Calculated effective hole mass, mean nearest-neighbour distance and density across crystals of space group C2/m

We compute the effective hole mass, mean nearest-neighbour distance and density of 13 crystals of space group C2/m with r2SCAN, using VASP 6.6.1, and collect the results in the table.

<table>
<tr><th>crystal</th><th>hole mass (mₑ)</th><th>mean nearest-neighbour distance (Å)</th><th>density (g/cm³)</th></tr>
<tr><td>ScTaPb2O6</td><td>0.741</td><td>2.13</td><td>9.11</td></tr>
<tr><td>Hf2SiGeO8</td><td>1.699</td><td>1.87</td><td>7.74</td></tr>
<tr><td>Ag2CO3</td><td>1.497</td><td>1.70</td><td>5.98</td></tr>
<tr><td>ZrHfTi2O8</td><td>1.960</td><td>1.99</td><td>5.92</td></tr>
<tr><td>Y2Sc3InN6</td><td>0.624</td><td>2.30</td><td>5.56</td></tr>
<tr><td>YSc4InN6</td><td>0.485</td><td>2.24</td><td>5.29</td></tr>
<tr><td>RbAuI3</td><td>0.453</td><td>2.86</td><td>5.22</td></tr>
<tr><td>YScAlN3</td><td>0.424</td><td>2.10</td><td>4.81</td></tr>
<tr><td>Mg3Te2Se</td><td>0.362</td><td>2.85</td><td>4.64</td></tr>
<tr><td>VGaO4</td><td>2.140</td><td>1.78</td><td>4.50</td></tr>
<tr><td>SrCaZn4P4</td><td>0.238</td><td>2.54</td><td>4.31</td></tr>
<tr><td>Ti3SiO8</td><td>2.075</td><td>1.85</td><td>4.25</td></tr>
<tr><td>Si3Ge2</td><td>0.174</td><td>2.37</td><td>3.62</td></tr>
</table>

RbAuI3 shows the largest mean nearest-neighbour distance in the table (2.86 Å), while Ag2CO3 shows the smallest (1.70 Å). A larger effective hole mass tends to go with a smaller mean nearest-neighbour distance in this set. One exception involves Y2Sc3InN6 and YScAlN3. The effective hole mass of Y2Sc3InN6 is larger (0.624 mₑ against 0.424 mₑ), but its mean nearest-neighbour distance is larger (2.30 Å against 2.10 Å). Another exception involves RbAuI3 and Si3Ge2. Although the effective hole mass of RbAuI3 is larger (0.453 mₑ against 0.174 mₑ), the mean nearest-neighbour distance of RbAuI3 is larger than that of Si3Ge2 (2.86 Å against 2.37 Å).